## Crystals that contain strontium: computed band gaps

Calculations with PBE in SIESTA 5.4.2 were carried out for 10 crystals that contain strontium, and the resulting band gaps are collected in the table. Geometries were taken from a previous relaxation with PBEsol. No calculation is needed for the mean atomic mass, which is fixed by the formula of each crystal.

| crystal | band gap (eV) | mean atomic mass (u) |
|---|---|---|
| SrZrAl2O6 (R32) | 3.5 | 32.9 |
| Sr2FeSeO6 (Fm-3m) | 0.0 | 40.6 |
| Sr2TaAlO6 (P4/mmm) | 1.1 | 47.9 |
| Sr2RuSnO6 (I4/m) | 0.0 | 49.1 |
| BaSrZrSnO6 (P4_2/mmc) | 3.4 | 53.1 |
| Sr2SnO4 (I4/mmm) | 2.8 | 51.1 |
| Sr3FeN3 (P6_3/m) | 0.0 | 51.5 |
| Sr2CoWO6 (Fm-3m) | 0.0 | 51.4 |
| Sr2HfTiO6 (P4/mmm) | 2.5 | 49.8 |
| Sr2GaPN4 (P4mm) | 0.0 | 41.5 |

Within this table, mean atomic mass cannot be predicted from band gap in any evident way.

It should be kept in mind that PBE usually underestimates band gaps compared with measurement.